Calculated elastic constant C12, volume per atom and shear modulus for crystals that contain indium

For 9 crystals that contain indium, the elastic constant C12, volume per atom and shear modulus were calculated with r2SCAN, using the unnamed code. The results are given in the following table. The mean atomic mass requires no calculation of the kind described here. It is fixed by the formula.

\begin{tabular}{lrrrr}
\hline
crystal & C12 (GPa) & volume per atom (Å³) & shear modulus (GPa) & mean atomic mass (u) \\
\hline
InAuTe2 (I-42d) & 42.17 & 33.4 & 16 & 142 \\
In2CdSe4 (I-4) & 22.84 & 29.4 & 16 & 94 \\
AlGa3In2N6 (P3m1) & 114.27 & 12.6 & 85 & 46 \\
YGa2InO6 (P-3m1) & 139.62 & 11.9 & 80 & 44 \\
Al2InAs2P (P3m1) & 46.29 & 23.8 & 41 & 58 \\
In5Bi2P3 (I-4m2) & 24.32 & 30.4 & 23 & 108 \\
InBP2 (P-4m2) & 33.47 & 17.9 & 61 & 47 \\
InAlSb2 (I-42d) & 36.95 & 32.1 & 27 & 96 \\
Ga2InCuO4 (P-6m2) & 93.88 & 11.8 & 74 & 48 \\
\hline
\end{tabular}

The elastic constant C12 ranges from 22.84 GPa for In2CdSe4 to 139.62 GPa for YGa2InO6. The data show that a higher elastic constant C12 is usually found alongside a higher shear modulus. InBP2 and InAuTe2 do not follow the tendency. The shear modulus is 61 GPa for InBP2 and 16 GPa for InAuTe2, so higher for InBP2, while the elastic constant C12 of InBP2 (33.47 GPa) is lower than that of InAuTe2 (42.17 GPa). Averaged over the 3 crystals that contain gallium, the elastic constant C12 is 115.92 GPa, against 34.34 GPa for the remaining crystals.